Crystals of space group C222: density and volume per atom

Listed below are 17 crystals of space group C222 together with their density and volume per atom, each obtained from a PBEsol calculation in GPAW 26.7.0.

```
crystal       density (g/cm³)  volume per atom (Å³)
AgAuSn8                 8.397                24.808
Ga2InAs3                5.381                24.636
ZrTi3Si8                4.398                14.459
Sr3CaSi8                3.359                21.733
HfTa2Si4Ge2             9.632                15.286
Mn2TeSe                 5.125                25.635
HfTi2VSi4Ge4            6.794                14.829
ScGe2Sb3Se8             5.692                24.740
Sc2NbVGa4Sb4            7.332                18.868
Cr2MoSi6                5.547                12.256
Ti2TaAl6                4.900                16.514
Ge2BiSb3Se8             6.224                25.749
HfMo2Si6                7.051                14.101
Al8CoNiIr2              6.653                14.933
GaIn2Bi3                9.196                27.878
Ti3VO8                  3.981                11.212
Si11Sn                  3.682                16.072
```

The volume per atom and the density do not appear to be related in any consistent way here. Density equals mean atomic mass over volume per atom. When these are given in u and Å³ respectively, the result is multiplied by 1.6605 to express it in g/cm³. AgAuSn8 and Ga2InAs3 are practically level in volume per atom, with 24.808 Å³ and 24.636 Å³, yet their density differs clearly, being 8.397 g/cm³ for the former and 5.381 g/cm³ for the latter.